**Crystals of space group P2/m compared by mean nearest-neighbour distance and density**

Take 7 crystals of space group P2/m. Their mean nearest-neighbour distance and density, as listed below, were obtained from PBE calculations in Quantum ESPRESSO. The mean atomic mass needs no calculation of this kind. You can read it off the formula.

```
crystal       mean nearest-neighbour distance (Å)  mean atomic mass (u)  density (g/cm³)
RhRu                                         2.63                101.99            12.17
AlAgPt2Mo12                                  2.55                104.78            11.07
AlCu2Pt                                      2.61                 87.29            10.74
Co5Ru                                        2.49                 65.96             9.49
CoNiCu2                                      2.45                 61.18             8.85
Mg5ZnO6                                      2.12                 23.57             4.03
SrLi8CdB4O12                                 1.65                 18.88             2.97
```

RhRu has the largest mean nearest-neighbour distance here, 2.63 Å. SrLi8CdB4O12 has the smallest, 1.65 Å. Now compare the density with the mean nearest-neighbour distance. Crystals whose density is higher mostly have a larger mean nearest-neighbour distance too. This is a tendency, not a strict rule. Compare AlAgPt2Mo12 with AlCu2Pt. The density is 11.07 g/cm³ for AlAgPt2Mo12 and 10.74 g/cm³ for AlCu2Pt. The mean nearest-neighbour distance is 2.55 Å for AlAgPt2Mo12 and 2.61 Å for AlCu2Pt. So here the trend breaks, since the mean nearest-neighbour distance of AlAgPt2Mo12 is smaller.